# Values of mean nearest-neighbour distance and density in crystals of space group Cmmm

Calculations with MACE-MPA-0, run in MACE 0.3.16, provide the mean nearest-neighbour distance and density of the 8 crystals of space group Cmmm below. Unlike the other columns, the mean atomic mass follows directly from the formula, not from the calculations.

| crystal | mean atomic mass (u) | mean nearest-neighbour distance (Å) | density (g/cm³) |
|---|---|---|---|
| SiSnSe4 | 77 | 2.5373 | 5.13 |
| NbCrSe4 | 77 | 2.4997 | 5.68 |
| Al3Ni2Cu | 44 | 2.4913 | 5.90 |
| CoNiCu2 | 61 | 2.4884 | 8.85 |
| Hf2TiVN4 | 64 | 2.1904 | 9.99 |
| GaFe2B2 | 41 | 2.0027 | 7.51 |
| MgSb2O6 | 40 | 1.9765 | 5.70 |
| ScV2Ni2N5 | 33 | 1.7854 | 3.93 |

The density ranges from 3.93 g/cm³ for ScV2Ni2N5 to 9.99 g/cm³ for Hf2TiVN4. The table reveals no clear link between the mean atomic mass and the density.